## Formation energy, mean nearest-neighbour distance and minimum optical phonon frequency in crystals of space group Immm

The formation energy, mean nearest-neighbour distance and minimum optical phonon frequency of 7 crystals of space group Immm were calculated with PET-OMat-S, using UPET 0.3.1, and are collected in the table.

```
crystal	formation energy (eV/atom)	mean nearest-neighbour distance (Å)	min. optical phonon at Γ (cm⁻¹)
Hf2MoN3	-1.3169	2.22	-133.54
Co2PtGe6	-0.1957	2.47	75.59
Ti2NbN3	-1.4977	2.12	91.63
Sc4InN5	-1.5013	2.25	116.21
Nb3CN2	-0.8315	2.19	127.80
Ti2VC3	-0.7510	2.12	220.62
CrB4	-0.2769	1.80	426.28
```

The data show a tendency for the mean nearest-neighbour distance to be smaller in crystals whose minimum optical phonon frequency is higher. Nb3CN2 and Ti2NbN3 depart from this tendency. Nb3CN2 has the higher minimum optical phonon frequency (127.80 cm⁻¹ against 91.63 cm⁻¹), yet its mean nearest-neighbour distance (2.19 Å) is larger than that of Ti2NbN3 (2.12 Å).

A negative value in the phonon frequency table represents an imaginary frequency and shows that the structure, as given, is not stable.